### Comparing crystals that contain gold by Fermi velocity and mean nearest-neighbour distance

This page gives calculated Fermi velocity and mean nearest-neighbour distance for 13 crystals that contain gold. The calculations were done in VASP at the LDA level.

| crystal | mean Fermi velocity (×10⁵ m/s) | mean nearest-neighbour distance (Å) |
|---|---|---|
| Ag3Au (Cmmm) | 12.0 | 2.83 |
| InAu3 (Cu3Au type) | 11.7 | 2.92 |
| Au3Sn (P-6m2) | 11.3 | 2.88 |
| AgAuSn2 (P-3m1) | 10.9 | 2.78 |
| InAu2Sn (P-6m2) | 10.6 | 2.79 |
| AuPd2Bi (Heusler) | 8.0 | 2.82 |
| NiAuSn2 (P-3m1) | 7.7 | 2.60 |
| AuPt (R-3m) | 6.4 | 2.79 |
| AuPd (R-3m) | 5.1 | 2.79 |
| Au2ICl (R-3m) | 4.6 | 2.79 |
| GaAuSeS (P3m1) | 3.1 | 2.35 |
| InAuSeS (P3m1) | 3.0 | 2.48 |
| Ni3Au (Pmmm) | 2.0 | 2.43 |

On the whole, the Fermi velocity and the mean nearest-neighbour distance go up together: a higher Fermi velocity tends to come with a larger mean nearest-neighbour distance. NiAuSn2 and Au2ICl do not follow this. The Fermi velocity of NiAuSn2 is higher (7.7 ×10⁵ m/s versus 4.6 ×10⁵ m/s), but its mean nearest-neighbour distance of 2.60 Å is smaller than the 2.79 Å of Au2ICl.

Of all crystals in the table, Ag3Au has the highest Fermi velocity (12.0 ×10⁵ m/s) and Ni3Au the lowest Fermi velocity (2.0 ×10⁵ m/s). If we split the table, the 4 crystals that contain tin average 10.1 ×10⁵ m/s in Fermi velocity, and the remaining ones 6.2 ×10⁵ m/s.